### Calculated density of states near the Fermi level, formation energy and volume per atom of crystals that contain zirconium

Here we summarize PBE calculations in VASP of the density of states near the Fermi level, formation energy and volume per atom for 20 crystals that contain zirconium.

| crystal | DOS within 0.2 eV of the Fermi level (states/eV per atom) | formation energy (eV/atom) | volume per atom (Å³) |
|---|---|---|---|
| ZrVSnC (Pmm2) | 0.788 | 0.5836 | 19.0 |
| ZrSi4Ge5 (I-4m2) | 0.264 | 0.1514 | 23.3 |
| Zr5Nb (Pmmm) | 1.477 | 0.1062 | 22.3 |
| ZrTa2 (cubic Laves) | 2.102 | 0.0730 | 20.4 |
| ZrTi2MoGe4 (C2/m) | 0.539 | -0.3214 | 18.0 |
| ZrTaSi2 (R-3m) | 0.583 | -0.3949 | 18.3 |
| ZrCoH3 (Cmcm) | 0.368 | -0.4098 | 7.9 |
| ZrTi2MoSi4 (Pmm2) | 0.603 | -0.4180 | 15.9 |
| Zr6Ga2Pt (P-62m) | 1.071 | -0.5596 | 20.7 |
| ZrTi2NiSi4 (Pm) | 0.576 | -0.5835 | 15.0 |
| ZrCuSiAs (P4/nmm) | 0.183 | -0.6223 | 16.4 |
| SrZrAl4Pd4 (P4mm) | 0.630 | -0.6977 | 18.8 |
| Zr2SiC (R-3m) | 0.363 | -0.7533 | 16.2 |
| ZrVSi (P4/nmm) | 0.501 | -0.7655 | 16.4 |
| ZrHf3Si4 (Pm) | 0.232 | -0.8482 | 17.3 |
| ZrSi (Cmcm) | 0.283 | -0.9445 | 17.7 |
| ZrHf3PC3 (Pmmm) | 0.222 | -0.9468 | 14.0 |
| ZrTi2V2N5 (Immm) | 0.612 | -1.3926 | 9.8 |
| ZrHf3N4 (Imm2) | 0.252 | -1.7232 | 11.8 |
| ZrHfTiN3 (Imm2) | 0.397 | -1.7243 | 11.2 |

The volume per atom and the formation energy tend to move in the same direction here, so crystals with a larger volume per atom generally have a higher formation energy. One exception is ZrSi, with a volume per atom of 17.7 Å³ and a formation energy of -0.9445 eV/atom, compared with ZrCoH3, with a volume per atom of 7.9 Å³ and a formation energy of -0.4098 eV/atom. Its volume per atom is larger, but its formation energy is lower.

Crystals that contain nitrogen, 3 in this table, average -1.6134 eV/atom in formation energy, while the others average -0.4324 eV/atom. Of all the crystals listed, ZrVSnC has the highest formation energy (0.5836 eV/atom) and ZrHfTiN3 the lowest (-1.7243 eV/atom). With almost equal volume per atom (19.0 Å³ for ZrVSnC, 18.8 Å³ for SrZrAl4Pd4), these two still differ clearly in formation energy: 0.5836 eV/atom against -0.6977 eV/atom.